Calculations were carried out with GPAW at the PBEsol level for 9 point defects in crystals that contain titanium. The gap between filled and empty levels and defect formation energy obtained are listed below.

| crystal | crystal structure | defect | gap between filled and empty levels (eV) | defect formation energy (eV) |
|---|---|---|---|---|
| TiSiC2 | R3m | C interstitial, cell of 29 atoms | 0.47 | 1.517 |
| TiSi5C6 | P3m1 | H interstitial, cell of 49 atoms | 0.00 | 0.501 |
| BaTiO3 | P4mm | Ba vacancy, cell of 29 atoms | 0.00 | 9.055 |
| TiSnPb2O6 | I4mm | O interstitial, cell of 31 atoms | 0.12 | 3.581 |
| CaTi2PbO6 | Pmm2 | O vacancy (site 1 of 4), cell of 29 atoms | 0.00 | 5.512 |
| SrTiO3 | I4/mcm | Sr vacancy, cell of 39 atoms | 0.00 | 8.787 |
| TiSi2GeO8 | Immm | Ti-on-Si antisite, cell of 36 atoms | 1.54 | -0.842 |
| Mg2TiGeO6 | R3 | Ti-on-Ge antisite, cell of 40 atoms | 3.40 | -4.160 |
| Sr2TiMnO6 | Fm-3m | Ti vacancy, cell of 39 atoms | 0.00 | 12.157 |

Where the gap between filled and empty levels is larger, the defect formation energy is mostly lower. Not every pair fits. For the O interstitial in TiSnPb2O6 the gap between filled and empty levels is 0.12 eV and the defect formation energy is 3.581 eV. For the H interstitial in TiSi5C6 they are 0.00 eV and 0.501 eV. The defect formation energy of the O interstitial in TiSnPb2O6 is higher, although its gap between filled and empty levels is larger.

The defect formation energy ranges from -4.160 eV for the Ti-on-Ge antisite in Mg2TiGeO6 to 12.157 eV for the Ti vacancy in Sr2TiMnO6. Averaged over the 3 crystals that contain silicon, the defect formation energy is 0.392 eV. For the remaining crystals, the average is 5.822 eV.